Minimum direct gaps for a set of crystals of three elements

The values in the table below are the minimum direct gaps of 7 crystals of three elements, calculated with PBE using Elk. Before these calculations, the structures were relaxed with rev-vdW-DF2. The mean atomic mass in the table is not a result of the calculations but follows directly from the formula.

```
crystal           mean atomic mass (u)  minimum direct gap (eV)
W3MoSe8 (P-6m2)                    107                     1.24
Sc4PbTe7 (P-3m1)                   107                     0.89
ZnSnO2 (P4mm)                       54                     1.92
Ge4Se3S (Pm)                        70                     0.99
CdSnO2 (P4mm)                       66                     1.14
ZrSO (P3m1)                         46                     2.14
Pb4Se3S (Pmm2)                     137                     0.30
```

The minimum direct gap ranges from 0.30 eV for Pb4Se3S up to 2.14 eV for ZrSO. The minimum direct gap tends to move opposite to the mean atomic mass, in the sense that crystals whose mean atomic mass is higher mostly have a smaller minimum direct gap. W3MoSe8 and Ge4Se3S go against the trend. With a mean atomic mass of 107 u, W3MoSe8 lies above Ge4Se3S at 70 u, while its minimum direct gap is larger, at 1.24 eV against 0.99 eV.